The table lists 16 crystals of space group P4mm with their degree of spin polarisation near the Fermi level, maximum atomic spin moment and density. All values were calculated with PBEsol in VASP.

\begin{tabular}{lrrr}
\hline
crystal & degree of spin polarisation (\%) & max. spin moment of an atom (μB) & density (g/cm³) \\
\hline
Al2CoCu & 2.50 & 0.67 & 5.812 \\
Mn3Ni2Pt3 & 2.96 & 3.22 & 13.664 \\
MnNi3PdPt3 & 4.74 & 3.17 & 14.786 \\
Al5Co2NiCu2 & 11.95 & 0.42 & 6.067 \\
Al2CoAg & 14.56 & 0.76 & 6.521 \\
Mn2Ni3Pt3 & 16.73 & 3.47 & 14.182 \\
MnNi3Pt4 & 17.99 & 3.39 & 16.015 \\
MnBiO3 & 27.61 & 3.46 & 8.699 \\
CrFeCu2Sb2 & 44.40 & 3.21 & 8.271 \\
V2Mn2SiGe & 45.00 & 1.81 & 6.822 \\
FeCu2MoSb2 & 47.73 & 2.14 & 9.073 \\
CoNiCu2 & 53.59 & 1.60 & 9.361 \\
AlCoNiCu & 53.95 & 1.45 & 7.564 \\
Mn5Co3NiPt & 58.34 & 3.32 & 9.787 \\
CoNi4Pd2Pt & 61.65 & 1.90 & 11.989 \\
VBiO3 & 83.23 & 1.61 & 8.451 \\
\hline
\end{tabular}

Crystals with a larger maximum atomic spin moment mostly have a higher density as well. This is a tendency, and exceptions occur. MnBiO3 and MnNi3PdPt3 go against this tendency. MnBiO3 has the larger maximum atomic spin moment of the two (3.46 μB against 3.17 μB). Yet its density is lower (8.699 g/cm³ against 14.786 g/cm³). CrFeCu2Sb2 is a further exception. Its maximum atomic spin moment is larger than that of CoNiCu2, at 3.21 μB against 1.60 μB. Its density is nevertheless lower, at 8.271 g/cm³ against 9.361 g/cm³. Mn3Ni2Pt3 and CrFeCu2Sb2 have nearly the same maximum atomic spin moment, at 3.22 μB and 3.21 μB. Their values of the density differ clearly, at 13.664 g/cm³ and 8.271 g/cm³.